This table holds transverse speed of sound, Young's modulus, Poisson's ratio and longitudinal speed of sound of 6 crystals that contain bromine, each computed with LAK using VASP.

```json
[
  {"crystal": "Li4I3Br", "structure": "Pm-3m", "transverse speed of sound (km/s)": 1.850, "Young's modulus (GPa)": 32.4, "Poisson's ratio": 0.250, "longitudinal speed of sound (km/s)": 3.2},
  {"crystal": "Li2IBr", "structure": "P4/mmm", "transverse speed of sound (km/s)": 1.956, "Young's modulus (GPa)": 35.1, "Poisson's ratio": 0.250, "longitudinal speed of sound (km/s)": 3.4},
  {"crystal": "Li4IBr3", "structure": "Pm-3m", "transverse speed of sound (km/s)": 2.088, "Young's modulus (GPa)": 38.6, "Poisson's ratio": 0.250, "longitudinal speed of sound (km/s)": 3.6},
  {"crystal": "LiBr", "structure": "rock salt", "transverse speed of sound (km/s)": 2.273, "Young's modulus (GPa)": 43.9, "Poisson's ratio": 0.241, "longitudinal speed of sound (km/s)": 3.9},
  {"crystal": "NaBr", "structure": "rock salt", "transverse speed of sound (km/s)": 2.614, "Young's modulus (GPa)": 55.2, "Poisson's ratio": 0.239, "longitudinal speed of sound (km/s)": 4.5},
  {"crystal": "Na2BrCl", "structure": "P4/mmm", "transverse speed of sound (km/s)": 3.522, "Young's modulus (GPa)": 87.2, "Poisson's ratio": 0.232, "longitudinal speed of sound (km/s)": 6.0}
]
```

Of all entries, Na2BrCl has the highest Young's modulus at 87.2 GPa, while Li4I3Br has the lowest at 32.4 GPa. Every crystal holds the same rank in Young's modulus as in transverse speed of sound. Mean Young's modulus: 35.4 GPa for the 3 crystals that contain iodine, 62.1 GPa for the rest.